### The electron affinity and band gap of films that contain arsenic

This table gives calculated electron affinity and band gap for 9 films that contain arsenic. The method is LDA, and the program is CP2K. All calculations start from structures that had been relaxed with PBE.

| crystal | crystal structure | film | electron affinity (eV) | band gap (eV) |
|---|---|---|---|---|
| Al2AsP(11-20) | R3m | 6.0 Å | 5.2 | 0.296 |
| BAs(110) | zinc blende | 15.3 Å | 4.9 | 0.358 |
| GaInAs2(010) | Cm | 6.3 Å | 4.7 | 0.409 |
| AlTlAsP(010) | Pm | 14.6 Å | 4.6 | 0.637 |
| In5As4N(11-20) | R3m | 6.3 Å | 4.6 | 0.419 |
| Ga6As5P(010) | Cm | 18.2 Å | 4.3 | 0.657 |
| Ga2In3As4P(100) | Imm2 | 8.4 Å | 4.2 | 0.787 |
| In3AsP2(11-20) | P3m1 | 4.3 Å | 3.8 | 1.673 |
| Al3Ga2As5(11-20) | R3m | 4.1 Å | 3.8 | 1.773 |

The band gap ranges from 0.296 eV for Al2AsP(11-20) to 1.773 eV for Al3Ga2As5(11-20). Crystals with a larger band gap mostly have a smaller electron affinity.